Table of films that contain aluminium with their computed mean nearest-neighbour distance and electron affinity

The table below lists 10 films that contain aluminium with their mean nearest-neighbour distance and electron affinity. All of these values come from PBE calculations run in Quantum ESPRESSO.

| crystal | crystal structure | film | mean nearest-neighbour distance (Å) | electron affinity (eV) |
|---|---|---|---|---|
| AlBiO3(11-20) | R3c | 10.8 Å | 1.943 | 3.3 |
| AlSb(110) | zinc blende | 4.4 Å | 2.636 | 3.7 |
| Al2InP3(100) | Cmc2_1 | 6.0 Å | 2.374 | 4.5 |
| AlN(10-10) | wurtzite | 5.4 Å | 1.802 | 3.1 |
| Sc2AlN3(001) | – | 14 Å, Al at the surface | 2.128 | 5.1 |
| Y2Al2SeO5(11-20) | – | 11 Å, Se at the surface | 2.009 | 4.2 |
| Al2PN(11-20) | P3m1 | 5.2 Å | 1.975 | 4.0 |
| HfAlN2F(11-20) | P-6m2 | 11.6 Å | 1.876 | 3.5 |
| AlIn2AsP2(11-20) | P3m1 | 6.2 Å | 2.475 | 4.6 |
| ScAlGaN3(11-20) | P3m1 | 4.6 Å | 1.983 | 3.6 |

If you scan the electron affinity column, the top value belongs to Sc2AlN3(001) with 5.1 eV and the bottom value to AlN(10-10) with 3.1 eV. As a rough pattern, crystals with a larger mean nearest-neighbour distance also tend to have a larger electron affinity, though not every pair follows it. AlSb(110) and Sc2AlN3(001) go against the trend. AlSb(110) has the larger mean nearest-neighbour distance of the two (2.636 Å versus 2.128 Å), but its electron affinity of 3.7 eV is smaller than the 5.1 eV we get for Sc2AlN3(001). The 3 crystals that contain phosphorus have a mean electron affinity of 4.4 eV. For the rest, the mean is 3.8 eV.